### Films with (010) faces, calculated mean nearest-neighbour distance and density of states near the Fermi level

The table below holds mean nearest-neighbour distance and density of states near the Fermi level for 9 films with (010) faces. All values were calculated with PBE using VASP 6.6.1.

```
crystal       crystal structure                    film  mean nearest-neighbour distance (Å)  DOS within 0.2 eV of the Fermi level (states/eV per atom)
ZrHfSi2(010)             P2_1/m                   5.7 Å                                 2.55                                                       0.40
TiNbRe2(010)                  –  9 Å, Nb at the surface                                 2.65                                                       0.80
TiAlAs(010)                Fdd2                   6.7 Å                                 2.62                                                       0.90
Cu2AgSn(010)             P2_1/m                   4.5 Å                                 2.67                                                       0.57
NiSb2(010)                 Pnnm                  12.7 Å                                 2.53                                                       0.55
CuAgO2(010)                C2/m                   8.5 Å                                 1.95                                                       0.66
Hf3CN2(010)                Immm                   9.1 Å                                 2.19                                                       0.22
TiTa3(010)                 Cmmm                   4.7 Å                                 2.68                                                       1.83
CaLa5(010)                 C2/m                   7.5 Å                                 3.57                                                       1.87
```

CaLa5(010) has the highest density of states near the Fermi level in the table, 1.87 states/eV per atom. Hf3CN2(010) has the lowest, 0.22 states/eV per atom. In most rows a larger mean nearest-neighbour distance goes with a higher density of states near the Fermi level. ZrHfSi2(010) vs CuAgO2(010): the mean nearest-neighbour distance of ZrHfSi2(010) is larger (2.55 Å vs 1.95 Å), its density of states near the Fermi level lower (0.40 states/eV per atom vs 0.66 states/eV per atom). Contrary to the trend. Similar mean nearest-neighbour distance, different density of states near the Fermi level: Cu2AgSn(010) (2.67 Å, 0.57 states/eV per atom) and TiTa3(010) (2.68 Å, 1.83 states/eV per atom).